The work function and density of states near the Fermi level given here for 9 films that contain germanium are calculated values (PBE, SIESTA). The calculations used crystal structures that had been relaxed with PBEsol.

| crystal | crystal structure | film | work function (eV) | DOS within 0.2 eV of the Fermi level (states/eV per atom) |
|---|---|---|---|---|
| CoGe(100) | C2/m | 5.7 Å | 4.16 | 0.83 |
| WSiGe(100) | I4mm | 6.5 Å | 4.64 | 0.73 |
| TaGe2(0001) | – | 11 Å, Ge at the surface | 4.20 | 0.70 |
| Ni4SiGe(010) | – | 10 Å, Ge at the surface | 4.30 | 0.62 |
| ZrPtGe2(010) | Pmn2_1 | 6.2 Å | 3.61 | 0.57 |
| Ti2Si3Ge(100) | C2 | 8.4 Å | 4.03 | 0.47 |
| PdPtSiGe(100) | Pmn2_1 | 5.3 Å | 4.48 | 0.45 |
| SnGeSiC(11-20) | R3m | 5.6 Å | 4.66 | 0.42 |
| ScAgGe(10-10) | P-62m | 15.7 Å | 3.98 | 0.40 |

No clear relation between the density of states near the Fermi level and the work function is apparent in this table. The highest density of states near the Fermi level in the table is found for CoGe(100), with 0.83 states/eV per atom. The lowest density of states near the Fermi level is that of ScAgGe(10-10), with 0.40 states/eV per atom.